Listed below are the effective electron mass, formation energy and band gap of 7 crystals that contain oxygen, as calculated with PBE in SIESTA. The column for mean atomic mass comes straight from the formula of each crystal, not from the calculations.

```
crystal    structure  electron mass (mₑ)  formation energy (eV/atom)  mean atomic mass (u)  band gap (eV)
ZnSiO3        Pmn2_1                0.41                      -1.973                  28.3           2.70
Zr2Pb3O7      I4/mmm                0.41                      -2.255                  76.3           2.10
LuAlGa2O6         Cm                0.30                      -2.522                  43.7           2.41
ScInSi2O7       C2/m                0.49                      -2.649                  29.8           3.20
BaHfAl2O6     P4/mmm                0.55                      -2.884                  46.6           2.03
Sc2SiO5       Cmc2_1                1.17                      -3.146                  24.7           3.88
Ca2ZrHfO6     P4/mmm                0.51                      -3.247                  44.6           3.34
```

Across the table, a smaller effective electron mass is mostly found in crystals whose formation energy is higher. Not every pair follows this. ZnSiO3 has a higher formation energy than LuAlGa2O6, -1.973 eV/atom against -2.522 eV/atom, yet its effective electron mass is larger: 0.41 mₑ against 0.30 mₑ. Of all entries, Sc2SiO5 has the largest effective electron mass (1.17 mₑ) and LuAlGa2O6 the smallest (0.30 mₑ). The 3 crystals that contain silicon have a mean effective electron mass of 0.69 mₑ. For the others, the mean is 0.44 mₑ.